# Minimum optical phonon frequency and formation energy for a set of crystals of space group R3m that contain platinum

For 8 crystals of space group R3m that contain platinum I computed the minimum optical phonon frequency and formation energy with PBEsol in the unnamed plane-wave code, and the results are collected in the table below.

| crystal | min. optical phonon at Γ (cm⁻¹) | formation energy (eV/atom) |
|---|---|---|
| Sr2LiPt | 71.6 | -0.453 |
| Sr2CdPt | 64.1 | -0.468 |
| Sr2ZnPt | 76.4 | -0.561 |
| Ti2Pt2SiGe | 89.8 | -0.942 |
| SrZnGaPt | 76.3 | -0.615 |
| Sr2HgPt | 48.8 | -0.520 |
| PtSn3SeS7 | 62.5 | -0.442 |
| Sr2AgPt | 64.1 | -0.406 |

Sr2AgPt has the highest formation energy in the table at -0.406 eV/atom, while Ti2Pt2SiGe has the lowest at -0.942 eV/atom. There is a general tendency for the minimum optical phonon frequency to be lower where the formation energy is higher, with some exceptions.

The trend breaks for Sr2AgPt relative to Sr2HgPt, where a higher formation energy (-0.406 eV/atom rather than -0.520 eV/atom) comes with a minimum optical phonon frequency that is higher, namely 64.1 cm⁻¹ rather than 48.8 cm⁻¹. The series Sr2ZnPt -0.561 eV/atom, Sr2CdPt -0.468 eV/atom, Sr2HgPt -0.520 eV/atom changes only one element, moving down a group, but the formation energy does not follow a single direction.